Below are the band gaps of 7 crystals that contain oxygen, as calculated using PBE in CP2K. Before these calculations, all structures had been relaxed using PBEsol. The mean atomic mass is derived from the formula, not from the calculations. PBE generally underestimates band gaps relative to measurement.

| crystal | band gap (eV) | mean atomic mass (u) |
|---|---|---|
| RhO2 (rutile) | 0.0 | 45.0 |
| Hf3Si4GeO16 (P1) | 4.8 | 40.7 |
| Ba3Mn2O8 (R-3m) | 1.2 | 50.0 |
| Cd2Re2O7 (Fd-3m) | 0.0 | 64.5 |
| BaSrCuO3 (Imm2) | 0.0 | 56.1 |
| TiSiO4 (I4_1md) | 1.6 | 23.3 |
| Zn2GaAgO4 (P2/m) | 0.7 | 46.5 |

Crystals whose mean atomic mass is higher mostly show a smaller band gap. Ba3Mn2O8 and RhO2 are an exception: the mean atomic mass of Ba3Mn2O8 is higher (50.0 u against 45.0 u), but its band gap of 1.2 eV is larger than that of RhO2 (0.0 eV).